### Crystals that contain zirconium: calculated effective hole mass, minimum direct gap, volume per atom and electronic permittivity

The table that follows reports the effective hole mass, minimum direct gap, volume per atom and electronic permittivity of 13 crystals that contain zirconium, each calculated with r2SCAN in the unnamed code.

| crystal | hole mass (mₑ) | minimum direct gap (eV) | volume per atom (Å³) | electronic relative permittivity |
|---|---|---|---|---|
| ZrPtSn (half-Heusler) | 0.427 | 1.887 | 21.62 | 15.593 |
| ZrSn3C4 (P-43m) | 0.730 | 2.487 | 16.26 | 10.140 |
| Zr2SN2 (P6_3/mmc) | 0.479 | 1.973 | 14.58 | 8.588 |
| ZrSi7C8 (Pm) | 1.104 | 2.158 | 11.05 | 8.128 |
| ZrZnN2 (P3m1) | 0.479 | 3.103 | 12.28 | 7.944 |
| ZrSi5N8 (R-3m) | 0.653 | 2.162 | 9.23 | 5.885 |
| PbZrO3 (P4mm) | 0.604 | 3.077 | 14.63 | 5.552 |
| ZrO2 (fluorite) | 0.709 | 4.289 | 10.98 | 5.322 |
| ZrHfO4 (P4/mmm) | 0.706 | 3.893 | 10.88 | 5.117 |
| ZrO2 (Pca2_1) | 1.933 | 4.520 | 11.39 | 5.040 |
| SrZrO3 (I4/mcm) | 2.294 | 4.302 | 13.92 | 4.247 |
| ZrHfGe2O8 (Cm) | 2.849 | 4.740 | 12.63 | 3.793 |
| ZrIn2F6 (C2/m) | 0.951 | 3.327 | 19.36 | 3.191 |

In general, the minimum direct gap is smaller where the electronic permittivity is higher, although the trend is not strict. An exception is ZrO2 (Pca2_1): its electronic permittivity is higher than that of ZrIn2F6 (5.040 against 3.191), yet its minimum direct gap is larger (4.520 eV against 3.327 eV). The electronic permittivity ranges from 3.191 for ZrIn2F6 up to 15.593 for ZrPtSn.